# Crystals that contain sodium: band gaps

For 8 crystals that contain sodium I ran r2SCAN calculations in VASP. The table gives the resulting band gaps. Before computing the values, I relaxed the structures with PBE. The mean atomic mass is not computed. I derived it from the formula.

| crystal | mean atomic mass (u) | band gap (eV) |
|---|---|---|
| NaSbTeS (Pmm2) | 76.1 | 0.000 |
| NaFe4Sb12 (Im-3) | 100.4 | 0.000 |
| NaLaRu2O6 (P4/mmm) | 46.0 | 0.000 |
| K3NaCu4Mo4N8 (I-4m2) | 44.5 | 0.000 |
| NaBiS2 (Fdd2) | 74.0 | 1.483 |
| Na3AsS4 (P-42_1c) | 34.0 | 1.845 |
| KNaTaNbO6 (Pmm2) | 43.2 | 2.274 |
| Na2Li4CdCl8 (I4/mmm) | 31.3 | 4.842 |

Crystals with a higher mean atomic mass mostly have a smaller band gap. One exception: NaBiS2 has a higher mean atomic mass than K3NaCu4Mo4N8, 74.0 u against 44.5 u, but its band gap is larger, 1.483 eV against 0.000 eV.